Crystals of space group Pm-3m and their calculated entropy at 298 K and shear modulus

The following table summarizes the entropy at 298 K and shear modulus of 13 crystals of space group Pm-3m, as calculated with UPET at the PET-OMAD-S level.

```
crystal,entropy at 298 K (J/(K·mol of atoms)),shear modulus (GPa)
HfTi3C4,15,146
Co3NiSi8,19,82
MgZn3O4,21,86
SrCa3O4,23,71
Y4P3S,28,58
Sc3TlC,28,81
YRh3B,29,85
SrCa3S4,30,38
Ca4TeS3,33,35
Ba3PbF8,35,19
CdPb3F8,35,22
Sc4Bi3Sb,39,36
Rb3KF4,40,15
```

In most cases, the shear modulus is lower where the entropy at 298 K is higher. A deviation is observed for YRh3B compared with SrCa3O4. Its entropy at 298 K is higher (29 J/(K·mol of atoms) against 23 J/(K·mol of atoms)), but its shear modulus (85 GPa) is higher than that of SrCa3O4 (71 GPa). Of all entries, HfTi3C4 shows the highest shear modulus (146 GPa) and Rb3KF4 the lowest (15 GPa). When the crystals are grouped, the 3 that contain fluorine show a mean shear modulus of 19 GPa, while the remainder show 72 GPa.